Calculations with r2SCAN, run in GPAW, provide the elastic constant C33, lattice parameter a, maximum zone-centre phonon frequency without LO shift and transverse speed of sound of the 11 crystals with the wurtzite structure listed below.

| crystal | C33 (GPa) | a (Å) | max. phonon at Γ, no LO shift (cm⁻¹) | transverse speed of sound (km/s) |
|---|---|---|---|---|
| BP | 477.8 | 3.1917 | 816.6 | 7.657 |
| SiGe | 204.4 | 3.9123 | 415.3 | 4.011 |
| GaP | 198.8 | 3.8616 | 379.3 | 3.687 |
| ZnS | 155.6 | 3.7973 | 341.8 | 2.941 |
| InP | 136.6 | 4.1635 | 333.9 | 2.694 |
| AlSb | 119.6 | 4.3499 | 325.4 | 2.763 |
| CdS | 94.2 | 4.1594 | 297.4 | 1.894 |
| ZnSe | 129.3 | 3.9885 | 214.5 | 2.384 |
| InAs | 116.9 | 4.3070 | 212.9 | 2.271 |
| CdSe | 83.2 | 4.3339 | 185.2 | 1.653 |
| CdTe | 70.7 | 4.6215 | 143.3 | 1.573 |

At the upper end of the range of transverse speeds of sound stands BP with 7.657 km/s, and at the lower end CdTe with 1.573 km/s. As a rule, those crystals whose elastic constant C33 is higher also have a transverse speed of sound that is higher. Not every pair follows the trend. InP, whose elastic constant C33 is higher than that of AlSb (136.6 GPa versus 119.6 GPa), has a transverse speed of sound of 2.694 km/s, which is lower than the 2.763 km/s found for AlSb. Those 3 crystals in the table that contain phosphorus average 4.679 km/s in transverse speed of sound, while the others average 2.436 km/s. Descending one group of the periodic table, as in CdS 1.894 km/s, CdSe 1.653 km/s, CdTe 1.573 km/s, the transverse speed of sound falls steadily.